Values of band gap and electron affinity are given for 14 films that contain arsenic. All were obtained from PBE+D3(BJ) calculations performed with CP2K. These calculations used structures relaxed in advance with PBE.

| crystal | crystal structure | film | band gap (eV) | electron affinity (eV) |
|---|---|---|---|---|
| InAs(11-20) | wurtzite | 4.4 Å | 1.831 | 3.369 |
| GaInAsN(11-20) | P3m1 | 3.8 Å | 1.697 | 3.632 |
| GaInSbAs(11-20) | R3m | 4.4 Å | 1.315 | 3.653 |
| GaIn2SbAs2(11-20) | P3m1 | 4.4 Å | 1.294 | 3.706 |
| Ga2SbAs(11-20) | R3m | 4.2 Å | 1.199 | 3.830 |
| Al2GaAsN2(100) | P2_1 | 5.2 Å | 1.577 | 3.920 |
| AlInAsP(11-20) | R3m | 8.2 Å | 1.368 | 3.953 |
| Al3In2Sb4As(11-20) | R3m | 8.9 Å | 0.871 | 3.954 |
| In2BAs3(11-20) | P3m1 | 6.1 Å | 0.292 | 4.246 |
| Al2AsP(11-20) | R3m | 7.9 Å | 1.315 | 4.362 |
| TlAs(110) | – | 9 Å, As at the surface | 0.276 | 4.388 |
| BAs(110) | zinc blende | 20.4 Å | 0.388 | 4.659 |
| Al2Ga2InAs5(010) | Cm | 6.2 Å | 0.410 | 4.716 |
| GaAlAs2(11-20) | R3m | 6.1 Å | 0.346 | 4.829 |

The band gap tends to fall as the electron affinity rises across the table. Contrary to this tendency, the band gap of AlInAsP(11-20) (1.368 eV) is larger than that of GaIn2SbAs2(11-20) (1.294 eV), even though the electron affinity of AlInAsP(11-20) (3.953 eV) is larger than that of GaIn2SbAs2(11-20) (3.706 eV). Al2Ga2InAs5(010) and In2BAs3(11-20) also run counter to the tendency. Although Al2Ga2InAs5(010) has the larger electron affinity, at 4.716 eV compared with 4.246 eV, its band gap of 0.410 eV is larger than the 0.292 eV of In2BAs3(11-20).